**Surface energy, mean nearest-neighbour distance and work function of films with (0001) faces**

This table covers 11 films with (0001) faces. Their surface energy, mean nearest-neighbour distance and work function were calculated with PBE using SIESTA.

\begin{tabular}{lrrrrr}
\hline
crystal & crystal structure & film & surface energy (J/m²) & mean nearest-neighbour distance (Å) & work function (eV) \\
\hline
Lu(0001) & hcp & 8.2 Å & 1.3 & 3.35 & 2.7 \\
Zr3Hf(0001) & P6\_3/mmc & 7.6 Å & 1.8 & 3.10 & 3.7 \\
Al(0001) & P6\_3/mmc & 4.7 Å & 0.8 & 2.83 & 4.0 \\
Ti(0001) & hcp & 20.9 Å & 2.1 & 2.81 & 3.8 \\
Mg3Au(0001) & P6\_3/mmc & 8.5 Å & 1.0 & 2.80 & 2.7 \\
CuAu2(0001) & P-3m1 & 13.4 Å & 0.8 & 2.69 & 4.8 \\
Re(0001) & P6\_3/mmc & 4.5 Å & 2.8 & 2.60 & 4.6 \\
Cu(0001) & hcp & 6.2 Å & 1.7 & 2.54 & 4.6 \\
Rh3W(0001) & P6\_3/mmc & 4.3 Å & 2.4 & 2.53 & 4.9 \\
Ni3S2(0001) & R32 & 7.0 Å & 1.4 & 2.23 & 5.0 \\
Zr3N2(0001) & R-3c & 7.8 Å & 2.4 & 2.16 & 4.0 \\
\hline
\end{tabular}

The work function and the mean nearest-neighbour distance mostly move in opposite directions in this table. Against the trend, CuAu2(0001) combines a larger work function than Zr3N2(0001) (4.8 eV versus 4.0 eV) with a larger mean nearest-neighbour distance (2.69 Å versus 2.16 Å).